Below are the elastic constant C12 and transverse speed of sound of 7 crystals that contain scandium. The calculations used rigid-ion Morse as implemented in LAMMPS. The mean atomic mass is not a calculated result. It follows directly from the formula.

```
crystal     structure  C12 (GPa)  transverse speed of sound (km/s)  mean atomic mass (u)
Sc2O3            R-3c     149.80                              5.04                    28
CaSc2ZrO6          R3     140.96                              4.38                    32
Sc2O3             R-3     133.21                              4.90                    28
Mg2Sc3AlO8       R-3m     124.85                              4.54                    24
MgSc4ZnO8       F-43m     123.46                              4.29                    28
SrSc2TiO6          R3     121.19                              4.13                    32
Sc2Sn2O7        Fd-3m      64.50                              4.19                    40
```

The elastic constant C12 is highest for Sc2O3 (R-3c), at 149.80 GPa, and lowest for Sc2Sn2O7, at 64.50 GPa. The transverse speed of sound and the elastic constant C12 tend to rise together: a higher transverse speed of sound usually comes with a higher elastic constant C12. Sc2O3 (R-3) and CaSc2ZrO6 go against this tendency. Sc2O3 (R-3) has the higher transverse speed of sound (4.90 km/s against 4.38 km/s), yet its elastic constant C12 is lower: 133.21 GPa against 140.96 GPa. The calculations do not tell us if every crystal here can be made. Some of them have not been made and exist only on paper.